The following table gives 16 crystals of three elements together with their elastic constant C13 and elastic constant C11, as obtained from MACE-MPA-0+D3(BJ) calculations run in MACE 0.3.16. The mean atomic mass was not obtained from the calculations but simply worked out from each formula.

<table>
<tr><th>crystal</th><th>structure</th><th>C13 (GPa)</th><th>C11 (GPa)</th><th>mean atomic mass (u)</th></tr>
<tr><td>Sc4AlN5</td><td>R-3m</td><td>96.74</td><td>450.7</td><td>27.7</td></tr>
<tr><td>Al3GaO6</td><td>R-3</td><td>74.71</td><td>439.1</td><td>24.7</td></tr>
<tr><td>MgGeN2</td><td>R-3m</td><td>52.78</td><td>417.5</td><td>31.2</td></tr>
<tr><td>LuTaO4</td><td>I-4m2</td><td>128.72</td><td>344.3</td><td>70.0</td></tr>
<tr><td>LaAlO3</td><td>R-3c</td><td>99.97</td><td>341.7</td><td>42.8</td></tr>
<tr><td>ScGa3O6</td><td>R-3</td><td>77.36</td><td>331.1</td><td>35.0</td></tr>
<tr><td>SiPbN2</td><td>P3m1</td><td>7.04</td><td>191.9</td><td>65.8</td></tr>
<tr><td>InAgO2</td><td>R-3m</td><td>74.27</td><td>144.6</td><td>63.7</td></tr>
<tr><td>LaIO</td><td>P4/nmm</td><td>21.15</td><td>113.9</td><td>93.9</td></tr>
<tr><td>Y4As2S3</td><td>P-6m2</td><td>41.86</td><td>110.6</td><td>66.8</td></tr>
<tr><td>ZnSnO2</td><td>P4mm</td><td>6.47</td><td>101.2</td><td>54.0</td></tr>
<tr><td>Sc2Te2Se</td><td>R3m</td><td>6.00</td><td>77.3</td><td>84.8</td></tr>
<tr><td>Sb2Te2S</td><td>R3m</td><td>37.19</td><td>75.6</td><td>106.2</td></tr>
<tr><td>HgZnTe2</td><td>R3m</td><td>29.32</td><td>70.2</td><td>130.3</td></tr>
<tr><td>NiIBr</td><td>R3m</td><td>4.75</td><td>67.8</td><td>88.5</td></tr>
<tr><td>Mg2PBr</td><td>P-6m2</td><td>28.39</td><td>54.2</td><td>39.9</td></tr>
</table>

Crystals with a higher elastic constant C13 tend to have a higher elastic constant C11 as well, although the trend is not strict. One exception is worth pointing out: Sb2Te2S has a higher elastic constant C13 than SiPbN2 (37.19 GPa against 7.04 GPa), but its elastic constant C11 is lower, 75.6 GPa compared with 191.9 GPa. Averaged over the 3 crystals that contain aluminium, the elastic constant C13 is 90.47 GPa. For the remaining crystals the average is 39.64 GPa.